Below, the maximum zone-centre phonon frequency without LO shift, volume per atom and bulk modulus are listed for 11 crystals of space group P3m1. These values were obtained from calculations with PET-OMAD-S in UPET.

<table>
<tr><th>crystal</th><th>max. phonon at Γ, no LO shift (cm⁻¹)</th><th>volume per atom (Å³)</th><th>bulk modulus (GPa)</th></tr>
<tr><td>GeSn2Se2S</td><td>201</td><td>23.915</td><td>43.20</td></tr>
<tr><td>Cd2TeSe</td><td>173</td><td>31.138</td><td>44.50</td></tr>
<tr><td>Li2Ga2InAs</td><td>241</td><td>19.131</td><td>46.87</td></tr>
<tr><td>InCuSe2</td><td>226</td><td>24.020</td><td>55.72</td></tr>
<tr><td>ZnCd2SeS2</td><td>316</td><td>23.883</td><td>59.78</td></tr>
<tr><td>AlIn4BP6</td><td>669</td><td>22.230</td><td>72.79</td></tr>
<tr><td>Ga2InSbN2</td><td>604</td><td>16.816</td><td>83.24</td></tr>
<tr><td>Si7C</td><td>714</td><td>17.429</td><td>99.36</td></tr>
<tr><td>In6PN5</td><td>557</td><td>16.903</td><td>112.75</td></tr>
<tr><td>TaWSi2C4</td><td>768</td><td>11.862</td><td>217.61</td></tr>
<tr><td>WSiC2</td><td>779</td><td>11.518</td><td>226.35</td></tr>
</table>

The maximum zone-centre phonon frequency without LO shift and the bulk modulus broadly rise together: the crystals with a higher maximum zone-centre phonon frequency without LO shift mostly have a higher bulk modulus. Against this tendency, AlIn4BP6 has a higher maximum zone-centre phonon frequency without LO shift than In6PN5 (669 cm⁻¹ against 557 cm⁻¹) and still a lower bulk modulus (72.79 GPa against 112.75 GPa). The 3 crystals that contain silicon have a mean bulk modulus of 181.11 GPa, and the others one of 64.86 GPa. The bulk modulus is highest for WSiC2 (226.35 GPa) and lowest for GeSn2Se2S (43.20 GPa).

It cannot be concluded from these calculations that all of the crystals can be made. Some of them have so far existed only on paper.